The table below lists the minimum direct gap and mean nearest-neighbour distance of 9 films with (110) faces, calculated with r2SCAN+D3(BJ) in the unnamed plane-wave code.

<table>
<tr><th>crystal</th><th>crystal structure</th><th>film</th><th>minimum direct gap (eV)</th><th>mean nearest-neighbour distance (Å)</th></tr>
<tr><td>SrCaSbI(110)</td><td>P4/mmm</td><td>16.5 Å</td><td>0.6</td><td>3.183</td></tr>
<tr><td>Li2VO2F(110)</td><td>C2/m</td><td>7.9 Å</td><td>0.7</td><td>1.904</td></tr>
<tr><td>BeSnP2(110)</td><td>I-42d</td><td>9.5 Å</td><td>1.0</td><td>2.235</td></tr>
<tr><td>MgHgTe2(110)</td><td>I-42d</td><td>11.4 Å</td><td>1.8</td><td>2.761</td></tr>
<tr><td>LaSO(110)</td><td>Cmce</td><td>8.0 Å</td><td>2.4</td><td>2.197</td></tr>
<tr><td>Sr2SnO4(110)</td><td>Cmce</td><td>10.4 Å</td><td>2.9</td><td>2.136</td></tr>
<tr><td>Mg2V2O7(110)</td><td>C2/m</td><td>5.0 Å</td><td>3.2</td><td>1.759</td></tr>
<tr><td>ZnCN2(110)</td><td>I-42d</td><td>12.4 Å</td><td>3.9</td><td>1.396</td></tr>
<tr><td>Li2ClF(110)</td><td>P4/mmm</td><td>11.8 Å</td><td>7.3</td><td>2.134</td></tr>
</table>

Crystals with a larger mean nearest-neighbour distance mostly had a smaller minimum direct gap, though not in every case. The trend did not hold for LaSO(110) and Li2VO2F(110): LaSO(110) had the larger mean nearest-neighbour distance (2.197 Å, against 1.904 Å for Li2VO2F(110)), but its minimum direct gap, 2.4 eV, was larger than that of Li2VO2F(110), 0.7 eV. The mean nearest-neighbour distance was largest for SrCaSbI(110) (3.183 Å) and smallest for ZnCN2(110) (1.396 Å).